**Band gap and effective hole mass across crystals of four elements**

Table of band gap and effective hole mass for 6 crystals of four elements. The calculations were done in VASP with v2-sregTM. The crystal structures were relaxed beforehand with PBEsol. The column for mean atomic mass is just taken from the formula, no calculation involved.

```
crystal     structure  band gap (eV)  hole mass (mₑ)  mean atomic mass (u)
Zn2AlPN4          I-4           3.09             1.2                 30.59
Zn2GaPN4          I-4           2.56             1.0                 35.94
CaMg2Hg3O6       C2/m           2.28             1.3                 65.54
ScZn2PN4          I-4           2.28             1.4                 32.84
BaMg2Hg3O6       C2/m           2.20             2.7                 73.64
ZnIn2Se2S2       Cmm2           1.34             0.4                 73.87
```

We see no clear connection between effective hole mass and mean atomic mass for these crystals.

Keep in mind that these calculations say nothing about whether every crystal here can actually be made. Some exist only on paper.